Calculations with PBEsol in PySCF 2.15.1 give the band gaps of the 6 crystals of space group P-4m2 that contain selenium listed in the table below. One column stands apart: the mean atomic mass is fixed by the formula and is not a result of the calculations.

```
crystal	band gap (eV)	mean atomic mass (u)
KLiH2Se2	2.258	34
CsMgAgSe2	0.364	85
CsRbMgSe2	1.100	80
Zn2SeS	1.455	60
CsKMgSe2	1.327	71
CsNaMgSe2	1.196	68
```

Of all the crystals in the table, KLiH2Se2 has the largest band gap, 2.258 eV, and CsMgAgSe2 the smallest, 0.364 eV. The band gap tends to run against the mean atomic mass. Crystals whose mean atomic mass is higher mostly show a smaller band gap, though not in every case. The tendency does not hold for CsKMgSe2 and CsNaMgSe2. Here the crystal with the higher mean atomic mass, CsKMgSe2 (71 u against 68 u), has the larger band gap: 1.327 eV against 1.196 eV. Consider the series CsNaMgSe2 1.196 eV, CsKMgSe2 1.327 eV, CsRbMgSe2 1.100 eV. One element is replaced by the next one down its group, but the band gap does not change in one direction throughout.